For 13 crystals of four elements, the bulk modulus, longitudinal speed of sound and shear modulus were calculated with PET-OMAD-S in UPET 0.3.1, and the results are collected below.

| crystal | structure | bulk modulus (GPa) | longitudinal speed of sound (km/s) | shear modulus (GPa) |
|---|---|---|---|---|
| ZnAl4CdSe8 | C2 | 38.2 | 3.9 | 22.25 |
| Li2In2Te3S | C2 | 28.0 | 3.1 | 11.99 |
| K4ZnAsP | R3m | 16.7 | 3.4 | 7.25 |
| LiCuB2C2 | Imm2 | 161.9 | 8.2 | 79.05 |
| TiWSiGe | Pmm2 | 171.8 | 5.3 | 67.13 |
| HfTiRuN3 | P3m1 | 259.7 | 6.8 | 153.69 |
| MgSnB2O6 | R-3 | 145.7 | 7.6 | 87.28 |
| Ba3In2Cl2O5 | I4/mmm | 70.5 | 4.4 | 31.74 |
| Si2Ge4SnPb | Cm | 56.6 | 4.1 | 28.80 |
| Y4MgZnSe8 | F-43m | 56.3 | 4.1 | 19.18 |
| YScTa2O8 | P2 | 124.2 | 5.1 | 46.02 |
| GaB2SbAs2 | P3m1 | 90.7 | 5.4 | 56.42 |
| Al2In3Sb3N2 | Imm2 | 73.5 | 4.1 | 16.90 |

On the whole, the shear modulus is higher where the bulk modulus is higher, although the rule is not strict. TiWSiGe and MgSnB2O6 provide a counterexample. The bulk modulus of TiWSiGe is higher (171.8 GPa against 145.7 GPa), but the shear modulus of TiWSiGe is lower (67.13 GPa against 87.28 GPa). Among these crystals, K4ZnAsP has the lowest bulk modulus, 16.7 GPa, and HfTiRuN3 the highest, 259.7 GPa. Among the crystals, 3 contain zinc. Their bulk modulus averages 37.1 GPa, while that of the others averages 118.3 GPa.